The numbers below are calculated, not measured. They give band gaps for 7 crystals of space group Pm that contain sulfur, from r2SCAN+rVV10 runs in VASP. Before these runs, the structures were relaxed with a different method, PBE. The mean atomic mass isn't a calculated result. It follows from the formula.

| crystal | band gap (eV) | mean atomic mass (u) |
|---|---|---|
| Hg2Pb2Se3S | 0.65 | 135.57 |
| Cd2Pb2Se3S | 0.81 | 113.52 |
| Zn2Pb2Se3S | 0.67 | 101.77 |
| Nb2Mo2Se5S | 0.00 | 80.46 |
| TaSbS5 | 0.57 | 66.14 |
| TaNbS5 | 0.00 | 62.02 |
| Cu2H2SO | 0.24 | 29.53 |

If you sort by band gap, the mean atomic mass mostly rises along with it. A larger band gap tends to mean a higher mean atomic mass. It doesn't hold for every pair. Cu2H2SO has a band gap of 0.24 eV and Nb2Mo2Se5S one of 0.00 eV. Still, the mean atomic mass of Cu2H2SO (29.53 u) is lower than that of Nb2Mo2Se5S (80.46 u). The series Zn2Pb2Se3S 0.67 eV, Cd2Pb2Se3S 0.81 eV, Hg2Pb2Se3S 0.65 eV changes just one element, down a group. Here the band gap neither rises nor falls steadily.